## Calculated band gaps of crystals that contain zirconium

For 10 crystals that contain zirconium, the band gaps given here were calculated with LDA, using GPAW. All structures used here had first been relaxed with r2SCAN. The mean atomic mass is taken from the formula of each crystal, not from the calculations.

| crystal | structure | band gap (eV) | mean atomic mass (u) |
|---|---|---|---|
| ZrHf3N4 | Pm-3m | 0.0 | 85.3 |
| ZrHfSi2Ge2 | C2 | 0.0 | 78.5 |
| ZrTaPb2O6 | P4/mmm | 0.0 | 78.3 |
| ZrHf2NiSi4 | Pm | 0.0 | 77.4 |
| Zr2HfSiC4 | P3m1 | 0.9 | 54.6 |
| ZrN | rock salt | 0.0 | 52.6 |
| ZrHf2TiO8 | I-42m | 3.3 | 52.0 |
| BaSrZr2O6 | Cmmm | 3.1 | 50.3 |
| ZrTiGe2O6 | Pmm2 | 1.5 | 38.0 |
| Zr3Si5C8 | P-4 | 0.3 | 31.9 |

The band gap and the mean atomic mass tend to move in opposite directions: a larger band gap usually comes with a lower mean atomic mass. ZrHf2TiO8 goes against this trend. Its band gap is larger than that of Zr3Si5C8, 3.3 eV against 0.3 eV. Yet its mean atomic mass is higher, 52.0 u against 31.9 u. The 4 crystals that contain oxygen have a mean band gap of 2.0 eV, and the others one of 0.2 eV.